**Substitution energy and density of states near the Fermi level of point defects in crystals that contain titanium**

The following table contains calculated values of the substitution energy and density of states near the Fermi level for 17 point defects in crystals that contain titanium. The calculations were carried out in GPAW with PBE.

```
crystal     crystal structure                      defect  substitution energy (eV)  DOS within 0.4 eV of the Fermi level (states/eV per atom)
ZrTi2N3                 P-3m1  Sn-doped, cell of 24 atoms                     6.455                                                       0.43
Ti2N                 I4_1/amd   C-doped, cell of 30 atoms                     1.829                                                       0.50
ScTi3N4                 Pm-3m  Mg-doped, cell of 32 atoms                     1.454                                                       0.36
TiAs                 P6_3/mmc  Ta-doped, cell of 32 atoms                     1.179                                                       0.53
TiSi2                    Fddd  Mn-doped, cell of 36 atoms                     1.060                                                       0.37
TiAlGa                  I-4m2  Sn-doped, cell of 24 atoms                     1.050                                                       0.48
Ti3Al2W3C4              P-3m1  Ta-doped, cell of 48 atoms                     0.910                                                       0.36
Ti9WGe6                  Amm2  Sb-doped, cell of 32 atoms                     0.900                                                       0.83
TiAl10Mo                  R-3  Sn-doped, cell of 48 atoms                     0.731                                                       0.38
Ti2SnC               P6_3/mmc  Pb-doped, cell of 32 atoms                     0.622                                                       0.49
Ti2RuRe               Heusler  Cr-doped, cell of 32 atoms                     0.537                                                       0.61
ZrTiSi2                Pmn2_1  Ge-doped, cell of 32 atoms                     0.352                                                       0.38
Ti3SeS2                 P-6m2  Hf-doped, cell of 24 atoms                     0.062                                                       0.36
TiNbSi2                  Immm  Zr-doped, cell of 32 atoms                    −0.122                                                       0.54
Ti2AlC               P6_3/mmc  Ga-doped, cell of 32 atoms                    −0.188                                                       0.40
Ti6Sn2B                 P-62m  Sb-doped, cell of 27 atoms                    −0.609                                                       0.77
HfTi4N5                  C2/m   O-doped, cell of 30 atoms                    −1.603                                                       0.42
```

In this set of crystals, the substitution energy shows no clear dependence on the density of states near the Fermi level.

Defect energies are for neutral defects, with atoms exchanged with the pure elements.